This memo covers 10 crystals of space group Pmmm. For each one the table gives net spin moment per atom, degree of spin polarisation near the Fermi level and Fermi velocity, as calculated with LDA in SIESTA. Before these calculations, the structures were relaxed with a different method, PBEsol.

```json
[
  {"crystal": "MnAlNiRh", "net moment per atom (μB)": 1.1, "degree of spin polarisation (%)": 5.82, "mean Fermi velocity (×10⁵ m/s)": 4.327},
  {"crystal": "Fe2NiPt", "net moment per atom (μB)": 1.6, "degree of spin polarisation (%)": 39.51, "mean Fermi velocity (×10⁵ m/s)": 3.931},
  {"crystal": "TiMnGa2", "net moment per atom (μB)": 0.6, "degree of spin polarisation (%)": 14.13, "mean Fermi velocity (×10⁵ m/s)": 3.158},
  {"crystal": "TiAlCoIr", "net moment per atom (μB)": 0.1, "degree of spin polarisation (%)": 1.35, "mean Fermi velocity (×10⁵ m/s)": 2.849},
  {"crystal": "Fe2CoPt", "net moment per atom (μB)": 1.8, "degree of spin polarisation (%)": 40.11, "mean Fermi velocity (×10⁵ m/s)": 2.800},
  {"crystal": "Fe2CoPd", "net moment per atom (μB)": 1.8, "degree of spin polarisation (%)": 63.30, "mean Fermi velocity (×10⁵ m/s)": 2.748},
  {"crystal": "FeCoNi2", "net moment per atom (μB)": 1.3, "degree of spin polarisation (%)": 60.15, "mean Fermi velocity (×10⁵ m/s)": 2.636},
  {"crystal": "FeNi2Pt", "net moment per atom (μB)": 1.1, "degree of spin polarisation (%)": 51.93, "mean Fermi velocity (×10⁵ m/s)": 2.605},
  {"crystal": "AlCo2Pt", "net moment per atom (μB)": 0.6, "degree of spin polarisation (%)": 54.12, "mean Fermi velocity (×10⁵ m/s)": 2.281},
  {"crystal": "MnAlNiAu", "net moment per atom (μB)": 0.8, "degree of spin polarisation (%)": 73.43, "mean Fermi velocity (×10⁵ m/s)": 2.120}
]
```

- For Fermi velocity, the range runs from 2.120 ×10⁵ m/s for MnAlNiAu up to 4.327 ×10⁵ m/s for MnAlNiRh.
- Sorting by degree of spin polarisation near the Fermi level mostly sorts by Fermi velocity in reverse: crystals with a higher degree of spin polarisation near the Fermi level generally show a lower Fermi velocity.
- Fe2NiPt and TiAlCoIr are a case where it does not hold. Fe2NiPt has 39.51 % for degree of spin polarisation near the Fermi level and TiAlCoIr has 1.35 %, yet the Fermi velocity of Fe2NiPt is higher, at 3.931 ×10⁵ m/s against 2.849 ×10⁵ m/s.
- A further case is Fe2CoPd. With 63.30 %, it has the higher degree of spin polarisation near the Fermi level compared with 51.93 % for FeNi2Pt, yet its Fermi velocity of 2.748 ×10⁵ m/s is higher than the 2.605 ×10⁵ m/s found for FeNi2Pt.
- Look at Fe2NiPt and Fe2CoPt: with degree of spin polarisation near the Fermi level at 39.51 % and 40.11 % they are close, yet the Fermi velocity is 3.931 ×10⁵ m/s for one and 2.800 ×10⁵ m/s for the other.